**Films that contain cobalt and their maximum atomic spin moment and surface energy**

The table below lists the maximum atomic spin moment and surface energy of 6 films that contain cobalt, all calculated at the LDA level with the unnamed plane-wave code.

| crystal | crystal structure | film | max. spin moment of an atom (μB) | surface energy (J/m²) |
|---|---|---|---|---|
| CoPt(11-20) | R-3m | 8.0 Å | 1.972 | 2.62 |
| Fe3CoNiPt(11-20) | P3m1 | 4.0 Å | 2.916 | 2.52 |
| FeCo2Pt(010) | C2/m | 7.7 Å | 2.853 | 2.79 |
| FeCoNi(010) | Imm2 | 3.5 Å | 2.608 | 3.07 |
| Fe3CoB2(110) | Fmm2 | 7.0 Å | 2.288 | 3.43 |
| Co2Ni2Pd(110) | I4mm | 7.1 Å | 1.894 | 2.58 |

The surface energy ranges from 2.52 J/m² for Fe3CoNiPt(11-20) to 3.43 J/m² for Fe3CoB2(110). Within this table, the surface energy and the maximum atomic spin moment show no clear relation to one another. Averaged over the 3 crystals that contain platinum, the surface energy is 2.64 J/m², compared with 3.03 J/m² for the others.